Listed here are 10 crystals of space group P-43m that contain antimony together with their maximum zone-centre phonon frequency without LO shift and lattice parameter a, each obtained from a MACE-MPA-0 calculation in MACE.

```
crystal      max. phonon at Γ, no LO shift (cm⁻¹)   a (Å)
GaIn3Sb4                                    187.2  6.5061
Nb2Cd3Sb4                                   158.9  6.4696
Al4SbAs3                                    328.0  5.8269
Cu3Sb2P4                                    328.8  5.7889
Ga4Sb3P                                     322.7  6.0201
Lu3YNi4Sb4                                  208.5  6.2875
Hg3Sb2P4                                    203.2  6.2091
Mg3Sb2P4                                    252.7  6.1252
In4SbAs3                                    198.0  6.3055
Hf4CoIr3Sb4                                 223.9  6.2664
```

In general, the lattice parameter a tends to be smaller where the maximum zone-centre phonon frequency without LO shift is higher, though not in every case. GaIn3Sb4 goes against this trend. Its maximum zone-centre phonon frequency without LO shift is higher than that of Nb2Cd3Sb4, 187.2 cm⁻¹ against 158.9 cm⁻¹. Yet its lattice parameter a is larger, 6.5061 Å against 6.4696 Å. GaIn3Sb4 shows the largest lattice parameter a in the table (6.5061 Å), while the smallest belongs to Cu3Sb2P4 (5.7889 Å).